# A comparison of formation energy, extinction coefficient at 193 nm and band gap across crystals that contain germanium

Calculations with PBEsol in VASP provide the formation energy, extinction coefficient at 193 nm and band gap of the 10 crystals that contain germanium shown in the table below. The column of mean atomic mass is obtained from the formula of each crystal rather than from the calculations.

| crystal | structure | formation energy (eV/atom) | mean atomic mass (u) | extinction coefficient at 193 nm | band gap (eV) |
|---|---|---|---|---|---|
| Sc2Ge2O7 | C2/m | −2.640 | 31.6 | 1.1 | 4.32 |
| GeO2 | Pbca | −1.731 | 34.9 | 0.6 | 1.98 |
| Ge2PN3 | P2_1 | 0.206 | 36.4 | 1.9 | 0.68 |
| ZnGeO3 | R3c | −1.619 | 37.2 | 0.7 | 1.66 |
| ZrGe2SnO6 | P4/mmm | −1.617 | 45.1 | 1.7 | 1.36 |
| Zn2Cu4SiGeSe8 | Amm2 | −0.359 | 69.8 | 2.2 | 0.00 |
| Zn2Cu4GeSnSe8 | Amm2 | −0.347 | 75.5 | 2.1 | 0.00 |
| Cu2HgGeTe2S2 | Fmm2 | −0.163 | 90.0 | 2.0 | 0.00 |
| NiIrGe2 | Pmc2_1 | −0.366 | 99.0 | 2.6 | 0.00 |
| IrGe | Pnma | −0.336 | 132.4 | 2.6 | 0.00 |

The table shows a broad inverse tendency: where the extinction coefficient at 193 nm is higher, the band gap is usually smaller. One departure concerns Sc2Ge2O7 and GeO2. With an extinction coefficient at 193 nm of 1.1, Sc2Ge2O7 exceeds GeO2 (0.6), while its band gap, at 4.32 eV, is larger than that of GeO2, at 1.98 eV. The 4 crystals that contain oxygen have a mean extinction coefficient at 193 nm of 1.0, compared with 2.2 for the remainder.